**Calculated minimum direct gaps of crystals that contain aluminium**

For 12 crystals that contain aluminium, the minimum direct gaps were calculated with RPBE. The program used was ABINIT 10.8.3. The table below shows the results. The structures used here are not relaxed with the same method. They were relaxed earlier with PBEsol. Unlike the other columns, the mean atomic mass is fixed by the formula and needs no calculation.

```
crystal   structure  mean atomic mass (u)  minimum direct gap (eV)
Al3SbP2        P3m1                 44.11                     0.78
Al2SbAs       P-4m2                 62.66                     0.79
Al4Sb3As         Cm                 68.52                     0.90
InAlN2          R3m                 42.45                     0.97
Al3InN4        P3m1                 31.47                     1.56
Al4As3P          Pm                 45.46                     1.78
ZnAlInO4        R3m                 38.74                     2.14
GaAlN2          R3m                 31.18                     2.83
ScAlN2          R3m                 24.99                     3.27
AlBN2           R3m                 16.45                     4.04
Al2O3        Cmc2_1                 20.39                     4.48
Al2O3           R-3                 20.39                     6.10
```

Among these crystals, the minimum direct gap ranges from 0.78 eV for Al3SbP2 to 6.10 eV for Al2O3 (R-3). The mean atomic mass and the minimum direct gap tend to move in opposite directions: a higher mean atomic mass usually goes with a smaller minimum direct gap.

Compare Al4Sb3As and Al3SbP2. Al4Sb3As has the higher mean atomic mass, 68.52 u against 44.11 u. Its minimum direct gap, however, is larger: 0.90 eV against 0.78 eV. The tendency also fails for Al4As3P and InAlN2. Al4As3P has the higher mean atomic mass of the two (45.46 u and 42.45 u), yet the minimum direct gap of Al4As3P, 1.78 eV, is larger than the 0.97 eV of InAlN2. The 3 crystals that contain oxygen have a mean minimum direct gap of 4.24 eV. The mean for the other crystals is 1.88 eV.